Results for crystals of the CdI2 type: Fermi velocity, lattice parameter a and density of states near the Fermi level

The table lists the Fermi velocity, lattice parameter a and density of states near the Fermi level of 9 crystals of the CdI2 type, calculated with PBEsol in VASP 6.6.1. The mean atomic mass was not a calculated result but followed from the formula.

```
crystal,mean Fermi velocity (×10⁵ m/s),mean atomic mass (u),a (Å),DOS within 0.2 eV of the Fermi level (states/eV per atom)
W2Mo,7.93,154.54,4.45,0.50
In2Au,11.24,142.20,3.49,0.35
Al2Re,8.01,80.06,4.31,0.24
Cu2Ru,4.34,76.05,2.59,0.82
Nb2N,6.33,66.61,3.11,0.37
LiCu2,9.42,44.68,2.53,0.29
V2N,4.04,38.63,2.85,0.55
Sc2C,2.11,33.97,3.29,0.90
CaSi2,6.48,32.08,3.87,0.20
```

Crystals with a higher Fermi velocity mostly had a lower density of states near the Fermi level. This did not hold for In2Au and CaSi2. In2Au had a higher Fermi velocity (11.24 ×10⁵ m/s, against 6.48 ×10⁵ m/s for CaSi2), and yet its density of states near the Fermi level was higher: 0.35 states/eV per atom against 0.20 states/eV per atom. In2Au had the highest Fermi velocity, 11.24 ×10⁵ m/s, and Sc2C the lowest, 2.11 ×10⁵ m/s.